# Distance to the site's neighbours, density of states near the Fermi level and substitution energy, calculated for point defects in crystals that contain niobium

Using rVV10 in the unnamed code, the distance to the site's neighbours, density of states near the Fermi level and substitution energy were calculated for 15 point defects in crystals that contain niobium, and the results are tabulated below.

```
crystal	crystal structure	defect	mean distance to neighbours (Å)	DOS within 0.4 eV of the Fermi level (states/eV per atom)	substitution energy (eV)
Nb2Sn2SeS7	P3m1	Bi-doped, cell of 36 atoms	2.8418	0.4	2.47
NbMoS4	Cm	Te-doped, cell of 36 atoms	2.7743	0.5	1.22
NbSn2S6	P-3m1	Cl-doped, cell of 36 atoms	2.7682	0.4	-0.33
NbMoTe4	P-6m2	Fe-doped, cell of 24 atoms	2.6904	0.6	1.21
TaNbPdSe6	Cm	As-doped, cell of 45 atoms	2.6805	0.3	1.19
NbS2	P6_3/mmc	Sb-doped, cell of 24 atoms	2.6720	0.6	4.15
NbS3	P-1	Zr-doped, cell of 32 atoms	2.6388	0.2	-1.55
NbW3Se8	P-6m2	As-doped, cell of 36 atoms	2.5784	0.4	1.39
TiNb2PtS8	P3m1	Hf-doped, cell of 48 atoms	2.5496	0.4	-1.40
NbWSe3S	Pmm2	Ta-doped, cell of 24 atoms	2.5400	0.4	0.12
NbSnSeS3	Cm	As-doped, cell of 36 atoms	2.5283	0.3	1.88
NbWSe4	P-6m2	Fe-doped, cell of 24 atoms	2.5140	0.5	1.64
Nb2PdSe2S4	C2/m	Au-doped, cell of 45 atoms	2.4812	0.2	1.00
NbWS4	P-6m2	Ta-doped, cell of 24 atoms	2.4778	0.4	0.02
NbWSeS3	Cm	P-doped, cell of 24 atoms	2.4705	0.5	1.34
```

The data show no evident relation between the distance to the site's neighbours and the density of states near the Fermi level. Crystals that contain tungsten (5 in the table) average 2.5161 Å in distance to the site's neighbours, and the rest 2.6625 Å.

Defect energies are for neutral defects, with atoms exchanged with the pure elements.